## Computed density, formation energy, mean nearest-neighbour distance and lattice parameter c of selected crystals of space group P-3m1 that contain hydrogen

This table gives the density, formation energy, mean nearest-neighbour distance and lattice parameter c of 8 crystals of space group P-3m1 that contain hydrogen, as obtained from MACE-MPA-0 calculations carried out in MACE.

```
crystal	density (g/cm³)	formation energy (eV/atom)	mean nearest-neighbour distance (Å)	c (Å)
Ca2HN	2.344	-0.7654	2.492	6.27
La2CeH9	5.636	-0.6315	2.352	9.55
CeY2H9	4.991	-0.6249	2.220	9.21
CeLu2H9	8.262	-0.6120	2.153	8.90
Ba2NaLiPd2H6	4.671	-0.4586	2.046	6.09
SrMg2FeH8	2.893	-0.4440	1.780	6.55
Ca2MgNi3H9	3.809	-0.4263	1.871	6.06
CaMg2Ni3H9	3.821	-0.3206	1.835	5.97
```

- The highest formation energy in the table belongs to CaMg2Ni3H9, with −0.3206 eV/atom, and the lowest formation energy to Ca2HN, with −0.7654 eV/atom.
- In most cases, a higher formation energy goes together with a smaller mean nearest-neighbour distance.
- Ca2MgNi3H9 is an exception to this trend: its formation energy is higher than that of SrMg2FeH8 (−0.4263 eV/atom against −0.4440 eV/atom), yet its mean nearest-neighbour distance is larger (1.871 Å against 1.780 Å).
- The mean formation energy is −0.3970 eV/atom for the 3 crystals that contain magnesium and −0.6185 eV/atom for all other entries.